I calculated the formation energy and mean nearest-neighbour distance of 7 crystals that contain silver with vdW-DF-cx, using SIESTA, and collected the results in the table below.

| crystal | structure | formation energy (eV/atom) | mean nearest-neighbour distance (Å) |
|---|---|---|---|
| LiYAgP2 | Pmmm | −0.73 | 2.5410 |
| TlAg2Se2 | I4/mmm | −0.14 | 2.8678 |
| NaAg2 | cubic Laves | −0.04 | 2.9509 |
| AlAgNCl | R3m | 0.03 | 2.0861 |
| AgBiTe2 | P4/mmm | 0.03 | 3.0766 |
| Ag5Au4Sb3 | P3m1 | 0.06 | 2.8691 |
| Ag3W | Fm-3m | 0.84 | 2.7781 |

I could not find a clear link between the formation energy and the mean nearest-neighbour distance in these data. Of all the crystals here, Ag3W has the highest formation energy (0.84 eV/atom) and LiYAgP2 the lowest formation energy (−0.73 eV/atom).